Calculations with MACE-MPA-0 in MACE 0.3.16 give the density, maximum zone-centre phonon frequency without LO shift and minimum optical phonon frequency of 11 crystals of space group F-43m that contain phosphorus, collected in the table.

```
crystal,density (g/cm³),"max. phonon at Γ, no LO shift (cm⁻¹)",min. optical phonon at Γ (cm⁻¹)
Li5PO,1.3,845.86,-215.9
BaCaYPO6,5.2,719.73,-39.9
BaNaCePO6,5.5,672.36,79.4
KSrNbPO6,5.0,656.04,144.4
Al2AsP,3.0,392.67,84.7
Co2CuP2I2,5.6,359.87,-121.0
CuIr2P2I2,8.3,334.77,-26.4
CuRu2P2I2,6.3,326.94,46.2
In2AsP,5.0,308.07,50.8
CuRh2P2I2,6.3,304.74,42.1
InAu4P,12.8,197.30,-109.1
```

Crystals with a higher density tend to have a lower maximum zone-centre phonon frequency without LO shift. The trend does not hold for BaCaYPO6 and Al2AsP. Although the density of BaCaYPO6 is higher (5.2 g/cm³ versus 3.0 g/cm³), its maximum zone-centre phonon frequency without LO shift, 719.73 cm⁻¹, is higher than that of Al2AsP, 392.67 cm⁻¹. Although BaNaCePO6 and Co2CuP2I2 share almost the same density (5.5 g/cm³, 5.6 g/cm³), their maximum zone-centre phonon frequencies without LO shift differ clearly, at 672.36 cm⁻¹ and 359.87 cm⁻¹. Where the tabulated phonon frequency is negative, it stands for an imaginary frequency. This signals that the structure cannot remain stable in this form.